## Table of elastic constant C12 and mean nearest-neighbour distance for crystals that contain carbon

This table collects elastic constant C12 and mean nearest-neighbour distance for 7 crystals that contain carbon, all obtained from PET-MAD-S 1.6 calculations in UPET.

| crystal | C12 (GPa) | mean nearest-neighbour distance (Å) |
|---|---|---|
| VMoC2 (R3m) | 168.45 | 1.97 |
| ScAl3C3 (P6_3/mmc) | 89.15 | 2.06 |
| Ga2InAu3C3 (P-62m) | 114.91 | 2.08 |
| Si4Ge3C (P-43m) | 70.28 | 2.14 |
| HfC (zinc blende) | 126.44 | 2.18 |
| Hf3CN2 (P-3m1) | 108.92 | 2.26 |
| Nb2SiC (R-3m) | 125.37 | 2.32 |

The mean nearest-neighbour distance ranges from 1.97 Å for VMoC2 to 2.32 Å for Nb2SiC. The data give no clear link between the mean nearest-neighbour distance and the elastic constant C12.